## Calculated electron affinity, ionisation energy and band gap of films that contain oxygen

This table contains calculated electron affinity, ionisation energy and band gap for 8 films that contain oxygen. Method: TM. Code: VASP. Before the calculations reported here, each structure was relaxed using HSE06.

\begin{tabular}{lrrrrr}
\hline
crystal & crystal structure & film & electron affinity (eV) & ionisation energy (eV) & band gap (eV) \\
\hline
Ga2O3(010) & Pbcn & 7.5 Å & 5.437 & 6.6 & 1.15 \\
CaSnO3(10-11) & R-3 & 4.5 Å & 2.702 & 4.5 & 1.85 \\
GaBiTeO6(11-20) & P312 & 10.4 Å & 4.571 & 7.0 & 2.41 \\
NbGaO4(001) & P2/c & 9.9 Å & 4.115 & 6.9 & 2.80 \\
ZnSiO3(11-20) & R-3 & 9.5 Å & 4.084 & 7.1 & 3.04 \\
HfO2(110) & P2\_1/c & 7.2 Å & 2.831 & 6.1 & 3.24 \\
ScZrTaO6(100) & P4\_2nm & 4.8 Å & 3.694 & 7.7 & 3.99 \\
SrTa2O6(11-20) & P-31m & 10.6 Å & 3.301 & 7.6 & 4.25 \\
\hline
\end{tabular}

SrTa2O6(11-20) has the largest band gap in the table, 4.25 eV. The smallest is that of Ga2O3(010), 1.15 eV. A larger band gap mostly goes with a higher ionisation energy in these crystals. An exception is HfO2(110): its band gap is larger than that of GaBiTeO6(11-20) (3.24 eV against 2.41 eV), yet its ionisation energy is lower (6.1 eV against 7.0 eV). Mean band gap: 2.12 eV for the 3 crystals that contain gallium, 3.27 eV for the rest.